The formation energy and density of states near the Fermi level shown here for 10 crystals of space group R-3m that contain lead were obtained by calculation, with PBEsol as the method and GPAW 26.7.0 as the program. The mean atomic mass is not a calculated result. It follows directly from the formula.

```
crystal     mean atomic mass (u)  formation energy (eV/atom)  DOS within 0.2 eV of the Fermi level (states/eV per atom)
Pb2SO                     115.61                     -0.7078                                                       0.02
SnPb                      162.95                      0.0159                                                       0.52
Co3Pb2                    118.24                      0.3096                                                       1.33
ZnPbSe2                   107.63                     -0.4403                                                       0.06
Li6ScPb                    36.72                     -0.0273                                                       0.78
BePbS2                     70.08                     -0.4468                                                       0.09
Ga3Pb2S2                   98.24                     -0.0003                                                       0.56
Ni3Pb2                    118.10                      0.0583                                                       0.71
Rh3Pb2S2                  112.46                     -0.4078                                                       0.53
Mn2GaNi4Pb                 77.70                     -0.0601                                                       0.58
```

The highest formation energy in the table belongs to Co3Pb2, at 0.3096 eV/atom, and the lowest to Pb2SO, at -0.7078 eV/atom. As a rule, though not a strict one, the crystals with a higher formation energy are also those with a higher density of states near the Fermi level. SnPb does not fit this tendency: its formation energy is higher than that of Mn2GaNi4Pb (0.0159 eV/atom against -0.0601 eV/atom), yet its density of states near the Fermi level is lower (0.52 states/eV per atom against 0.58 states/eV per atom).